Table of minimum direct gap and volume per atom for crystals of space group Pc

Here we look at 17 crystals of space group Pc. Their minimum direct gap and volume per atom were calculated in VASP with PBE, and the table below shows the results.

| crystal | minimum direct gap (eV) | volume per atom (Å³) |
|---|---|---|
| ZrHfSe4 | 0.94 | 23.33 |
| ZrSnS4 | 0.73 | 21.60 |
| WPbO5 | 0.92 | 14.47 |
| HfWO5 | 1.06 | 14.20 |
| WSnO5 | 1.25 | 14.16 |
| Cd2SiSnN4 | 0.61 | 14.05 |
| HfCd2SiN4 | 1.71 | 14.00 |
| Mg2GeSnN4 | 1.70 | 13.17 |
| Cd2SiGeN4 | 1.52 | 12.85 |
| Ga3InN4 | 0.95 | 12.75 |
| LuTaO4 | 3.65 | 12.30 |
| Zn2SiSnN4 | 1.20 | 12.18 |
| Ga3AlN4 | 2.25 | 11.48 |
| Mg2SiGeN4 | 3.48 | 11.43 |
| ZrTiO4 | 2.88 | 11.21 |
| HfGeO4 | 3.41 | 10.70 |
| HfSiO4 | 4.18 | 9.94 |

The minimum direct gap is largest for HfSiO4, at 4.18 eV, and smallest for Cd2SiSnN4, at 0.61 eV. On the whole, the minimum direct gap falls as the volume per atom rises: where the volume per atom is larger, the minimum direct gap is usually smaller. Contrary to this tendency, HfCd2SiN4 has a larger volume per atom than Zn2SiSnN4 (14.00 Å³ against 12.18 Å³), while its minimum direct gap is larger (1.71 eV against 1.20 eV). Although the volume per atom of LuTaO4 (12.30 Å³) is close to that of Zn2SiSnN4 (12.18 Å³), the minimum direct gap is 3.65 eV for LuTaO4 and 1.20 eV for Zn2SiSnN4.

Keep in mind that PBE usually gives slightly larger volumes than measured, and therefore slightly too low densities.